Films with (001) faces that contain molybdenum and their work function and density of states near the Fermi level

The following table gives calculated values for the work function and density of states near the Fermi level of 13 films with (001) faces that contain molybdenum. All values come from PBE calculations performed in CP2K 2026.2.

```
crystal	crystal structure	film	work function (eV)	DOS within 0.2 eV of the Fermi level (states/eV per atom)
ReMo2(001)	Fmmm	19.9 Å	4.233	1.01
Ru3Mo2(001)	–	10 Å, Mo at the surface	4.796	1.21
MoSiGe(001)	Cmcm	4.6 Å	4.326	0.74
Nb2W4Mo3(001)	–	14 Å, Nb at the surface	3.753	0.90
W7Mo2(001)	–	14 Å, Mo at the surface	3.010	0.68
Ni2Mo(001)	Immm	15.2 Å	4.976	1.00
W2Mo3(001)	–	8 Å, W at the surface	4.197	1.34
Mo(001)	–	8 Å, Mo at the surface	3.916	1.40
AlMoGe(001)	–	8 Å, Al at the surface	3.559	0.85
WMo2(001)	Fmmm	13.3 Å	4.010	0.77
WMo(001)	Imma	13.3 Å	4.634	0.68
Ru2W4Mo3(001)	–	14 Å, Ru at the surface	4.204	0.78
NbW2Mo4(001)	–	10 Å, Nb at the surface	3.339	0.85
```

A similar work function does not imply a similar density of states near the Fermi level: ReMo2(001) and W2Mo3(001) have work functions of 4.233 eV and 4.197 eV but densities of states near the Fermi level of 1.01 states/eV per atom and 1.34 states/eV per atom. The values of the work function and the density of states near the Fermi level vary independently of each other in this table, as far as can be seen.